Calculations with r2SCAN, run in the unnamed code, provide the density of states near the Fermi level and maximum zone-centre phonon frequency without LO shift of the 14 crystals of two elements in the table below.

```json
[
  {"crystal": "Pd3Pt (Cu3Au type)", "DOS within 0.2 eV of the Fermi level (states/eV per atom)": 1.88, "max. phonon at Γ, no LO shift (cm⁻¹)": 217.0},
  {"crystal": "Pt3Rh (Cu3Au type)", "DOS within 0.2 eV of the Fermi level (states/eV per atom)": 1.71, "max. phonon at Γ, no LO shift (cm⁻¹)": 203.3},
  {"crystal": "PtRh3 (Cu3Au type)", "DOS within 0.2 eV of the Fermi level (states/eV per atom)": 1.52, "max. phonon at Γ, no LO shift (cm⁻¹)": 227.2},
  {"crystal": "Cu2O (antifluorite)", "DOS within 0.2 eV of the Fermi level (states/eV per atom)": 1.33, "max. phonon at Γ, no LO shift (cm⁻¹)": 84.6},
  {"crystal": "TaMo (CsCl type)", "DOS within 0.2 eV of the Fermi level (states/eV per atom)": 0.64, "max. phonon at Γ, no LO shift (cm⁻¹)": 227.5},
  {"crystal": "GaSb (rock salt)", "DOS within 0.2 eV of the Fermi level (states/eV per atom)": 0.53, "max. phonon at Γ, no LO shift (cm⁻¹)": 113.3},
  {"crystal": "NiSn (NiAs type)", "DOS within 0.2 eV of the Fermi level (states/eV per atom)": 0.50, "max. phonon at Γ, no LO shift (cm⁻¹)": 257.4},
  {"crystal": "HfMo2 (cubic Laves)", "DOS within 0.2 eV of the Fermi level (states/eV per atom)": 0.49, "max. phonon at Γ, no LO shift (cm⁻¹)": 334.1},
  {"crystal": "PdTe (NiAs type)", "DOS within 0.2 eV of the Fermi level (states/eV per atom)": 0.47, "max. phonon at Γ, no LO shift (cm⁻¹)": 165.8},
  {"crystal": "Cd2Ge3 (C2/m)", "DOS within 0.2 eV of the Fermi level (states/eV per atom)": 0.45, "max. phonon at Γ, no LO shift (cm⁻¹)": 196.0},
  {"crystal": "HfW2 (cubic Laves)", "DOS within 0.2 eV of the Fermi level (states/eV per atom)": 0.40, "max. phonon at Γ, no LO shift (cm⁻¹)": 266.5},
  {"crystal": "BaAu5 (P6/mmm)", "DOS within 0.2 eV of the Fermi level (states/eV per atom)": 0.35, "max. phonon at Γ, no LO shift (cm⁻¹)": 138.5},
  {"crystal": "InBi (zinc blende)", "DOS within 0.2 eV of the Fermi level (states/eV per atom)": 0.05, "max. phonon at Γ, no LO shift (cm⁻¹)": 144.2},
  {"crystal": "InBi (wurtzite)", "DOS within 0.2 eV of the Fermi level (states/eV per atom)": 0.04, "max. phonon at Γ, no LO shift (cm⁻¹)": 147.2}
]
```

We find no clear pattern between the density of states near the Fermi level and the maximum zone-centre phonon frequency without LO shift in these crystals. The density of states near the Fermi level ranges from 0.04 states/eV per atom for InBi (wurtzite) to 1.88 states/eV per atom for Pd3Pt.